Using PBEsol in Quantum ESPRESSO, I worked out the mean nearest-neighbour distance, effective hole mass and effective electron mass for 9 sheets that contain selenium, and these calculated values make up the table below.

```
crystal	mean nearest-neighbour distance (Å)	hole mass (mₑ)	electron mass (mₑ)
GeSe	2.508	0.12	0.209
ZrSe2	2.674	0.16	0.327
HfSe2	2.683	0.17	0.308
GeSnSeS	2.529	0.20	0.170
GaInSeS	2.494	0.28	0.198
GeSn2Se3S3	2.513	0.33	0.303
SnSe2	2.710	0.34	0.312
GeSnBi4Se8	2.837	0.47	0.114
VReSe4	2.460	1.36	0.580
```

VReSe4 comes out with the largest effective hole mass in the table, 1.36 mₑ, whilst GeSe has the smallest effective hole mass, 0.12 mₑ. In this table there is no clear relationship between the effective electron mass and the effective hole mass.